For 10 crystals of space group Pm, density and mean nearest-neighbour distance were calculated with PBEsol using the unnamed code. The results are given below. Mean atomic mass is listed for reference. It is determined by the formula and not by the calculations.

| crystal | mean atomic mass (u) | density (g/cm³) | mean nearest-neighbour distance (Å) |
|---|---|---|---|
| MgCdCu2O4 | 41 | 5.5 | 1.9739 |
| Ni4CuAgBi2 | 103 | 10.9 | 2.4654 |
| AlGaCd2As2S2 | 67 | 4.7 | 2.4012 |
| Ni2PtRuSi2Ge2 | 77 | 9.3 | 2.3717 |
| In4Ag3Bi | 124 | 9.0 | 2.8676 |
| ScAl6Te2C2 | 44 | 4.1 | 2.2161 |
| Ag5PS4ICl | 72 | 5.5 | 2.3441 |
| ZrNbW2Si4 | 83 | 9.1 | 2.5419 |
| HfTi3Si4 | 54 | 6.0 | 2.4922 |
| Zn3AlAg3Sn | 83 | 8.0 | 2.6923 |

The largest mean nearest-neighbour distance in the table belongs to In4Ag3Bi (2.8676 Å), the smallest to MgCdCu2O4 (1.9739 Å). The data show a tendency for a higher mean atomic mass to go with a larger mean nearest-neighbour distance. Compare Ni2PtRuSi2Ge2 (mean atomic mass 77 u, mean nearest-neighbour distance 2.3717 Å) with HfTi3Si4 (mean atomic mass 54 u, mean nearest-neighbour distance 2.4922 Å). Here the crystal with the higher mean atomic mass has the smaller mean nearest-neighbour distance.